# Computed lattice parameter a and density of states near the Fermi level for a set of crystals of space group Pmn2_1 that contain silicon

The entries of the following table give the lattice parameter a and density of states near the Fermi level of 12 crystals of space group Pmn2_1 that contain silicon, as computed with PBEsol in Quantum ESPRESSO.

```
crystal    a (Å)  DOS within 0.2 eV of the Fermi level (states/eV per atom)
TiSiSnC   3.1592                                                      0.583
TiWSi2    3.9730                                                      0.484
TaSiSnC   3.1044                                                      0.463
CoIrSi2   3.0186                                                      0.389
TiNiSi2   3.7854                                                      0.368
HfTiSiC   3.0411                                                      0.344
IrRuSiGe  3.0017                                                      0.319
NiIrSiGe  3.5002                                                      0.182
PdIrSi2   3.4904                                                      0.180
NiIrSi2   3.4432                                                      0.174
PtIrSiGe  3.5939                                                      0.142
PtIrSi2   3.5363                                                      0.133
```

The two ends of the range in lattice parameter a are marked by TiWSi2, with 3.9730 Å, and by IrRuSiGe, with 3.0017 Å. Comparing the density of states near the Fermi level with the lattice parameter a across the table reveals no clear trend. The lattice parameter a increases monotonically along NiIrSi2 3.4432 Å, PdIrSi2 3.4904 Å, PtIrSi2 3.5363 Å, in which one element is replaced by the next heavier member of its group.